For 12 crystals of space group I4/mmm, the volume per atom and maximum zone-centre phonon frequency without LO shift given here were computed at the PET-OMat-S level using UPET.

```
crystal       volume per atom (Å³)  max. phonon at Γ, no LO shift (cm⁻¹)
Ti2VCN2                      9.483                                659.65
Ga2NiO4                     10.840                                747.23
Mg2MnNi4RhC2                11.502                                777.30
Hf4CN3                      11.892                                597.16
TiCo2Si2                    12.851                                527.69
TaNiGe2                     15.075                                200.87
ThRh2Si2                    17.238                                387.31
Zr2TaP3                     17.656                                358.03
ThCu2Ge2                    17.770                                240.26
YAu2                        21.206                                158.39
GdRu2Pb2                    23.257                                210.73
Cd3TeSe2                    25.537                                135.63
```

Taken as a whole, the entries with a higher maximum zone-centre phonon frequency without LO shift show a smaller volume per atom in most cases. A case that does not fit is the comparison of Mg2MnNi4RhC2 (maximum zone-centre phonon frequency without LO shift 777.30 cm⁻¹, volume per atom 11.502 Å³) with Ti2VCN2 (maximum zone-centre phonon frequency without LO shift 659.65 cm⁻¹, volume per atom 9.483 Å³), where the higher maximum zone-centre phonon frequency without LO shift is accompanied by a larger volume per atom. A second departure is seen for Zr2TaP3 relative to TaNiGe2: the maximum zone-centre phonon frequency without LO shift of Zr2TaP3 is higher, 358.03 cm⁻¹ versus 200.87 cm⁻¹, whereas its volume per atom is larger, 17.656 Å³ versus 15.075 Å³.